A comparison of Poisson's ratio and transverse speed of sound in crystals of space group Pm

This section looks at 9 crystals of space group Pm. For each of them, the Poisson's ratio and transverse speed of sound were calculated with PET-OMat-S, using UPET.

```
crystal	Poisson's ratio	transverse speed of sound (km/s)
HfTi7Si7Ge	0.243	4.10
Hf2SiGeO8	0.275	3.93
CoNi3B4	0.317	3.92
HfTiV2Si4	0.251	3.86
Ni3IrSi4	0.316	3.09
Co2Ni2SiGe	0.329	2.99
Nb3Ru3Si2GeSn	0.344	2.63
Sc2AlGa4InAs8	0.335	2.14
Cu3Ag3Sn2	0.394	1.46
```

In most cases, a crystal with a higher Poisson's ratio has a lower transverse speed of sound. An exception is Hf2SiGeO8: its Poisson's ratio is higher than that of HfTiV2Si4 (0.275 against 0.251), yet its transverse speed of sound is higher (3.93 km/s against 3.86 km/s). For the crystals that contain hafnium, 3 in total, the mean transverse speed of sound is 3.96 km/s. For the rest it is 2.71 km/s. The highest transverse speed of sound is found for HfTi7Si7Ge and the lowest for Cu3Ag3Sn2, with values of 4.10 km/s and 1.46 km/s.